I ran HSE06 calculations in the unnamed plane-wave code on 9 point defects in crystals that contain niobium, and the table below collects their distance to the site's neighbours and density of states near the Fermi level.

```json
[
  {"crystal": "NbAu2", "crystal structure": "P6/mmm", "defect": "Mo-doped, cell of 27 atoms", "mean distance to neighbours (Å)": 2.960, "DOS within 0.4 eV of the Fermi level (states/eV per atom)": 0.297},
  {"crystal": "NbB", "crystal structure": "Cmcm", "defect": "P-doped, cell of 28 atoms", "mean distance to neighbours (Å)": 2.059, "DOS within 0.4 eV of the Fermi level (states/eV per atom)": 0.233},
  {"crystal": "NbAlRu2", "crystal structure": "Heusler", "defect": "Ge-doped, cell of 32 atoms", "mean distance to neighbours (Å)": 2.651, "DOS within 0.4 eV of the Fermi level (states/eV per atom)": 0.193},
  {"crystal": "Nb2AlMo2C3", "crystal structure": "P6_3/mmc", "defect": "25% Cd", "mean distance to neighbours (Å)": 3.072, "DOS within 0.4 eV of the Fermi level (states/eV per atom)": 0.331},
  {"crystal": "NbAl3", "crystal structure": "I4/mmm", "defect": "Ni-doped, cell of 36 atoms", "mean distance to neighbours (Å)": 2.780, "DOS within 0.4 eV of the Fermi level (states/eV per atom)": 0.277},
  {"crystal": "Nb", "crystal structure": "bcc", "defect": "12.5% Ba", "mean distance to neighbours (Å)": 2.910, "DOS within 0.4 eV of the Fermi level (states/eV per atom)": 0.964},
  {"crystal": "Sr3NbAl2O9", "crystal structure": "P-3m1", "defect": "16.7% La", "mean distance to neighbours (Å)": 2.711, "DOS within 0.4 eV of the Fermi level (states/eV per atom)": 0.244},
  {"crystal": "Nb4Al3", "crystal structure": "P6/mmm", "defect": "Cr-doped, cell of 28 atoms", "mean distance to neighbours (Å)": 3.048, "DOS within 0.4 eV of the Fermi level (states/eV per atom)": 0.531},
  {"crystal": "Nb3Ir", "crystal structure": "Pm-3n", "defect": "25% Pt", "mean distance to neighbours (Å)": 2.888, "DOS within 0.4 eV of the Fermi level (states/eV per atom)": 0.589}
]
```

As a rule, the density of states near the Fermi level is higher where the distance to the site's neighbours is larger, with some exceptions. Compare Nb2AlMo2C3 with 25% Cd with Nb with 12.5% Ba: Nb2AlMo2C3 with 25% Cd has the larger distance to the site's neighbours (3.072 Å versus 2.910 Å), but a density of states near the Fermi level (0.331 states/eV per atom) that is lower than that of Nb with 12.5% Ba (0.964 states/eV per atom). Likewise, Mo-doped NbAu2 and Nb3Ir with 25% Pt do not follow the pattern. The larger distance to the site's neighbours belongs to Mo-doped NbAu2 (2.960 Å vs. 2.888 Å for Nb3Ir with 25% Pt), while the density of states near the Fermi level of Mo-doped NbAu2, 0.297 states/eV per atom, is lower than that of Nb3Ir with 25% Pt, 0.589 states/eV per atom. The distance to the site's neighbours is largest for Nb2AlMo2C3 with 25% Cd and smallest for P-doped NbB, at 3.072 Å and 2.059 Å respectively. Nb with 12.5% Ba and Nb3Ir with 25% Pt have nearly the same distance to the site's neighbours (2.910 Å and 2.888 Å), but clearly different densities of states near the Fermi level: 0.964 states/eV per atom and 0.589 states/eV per atom.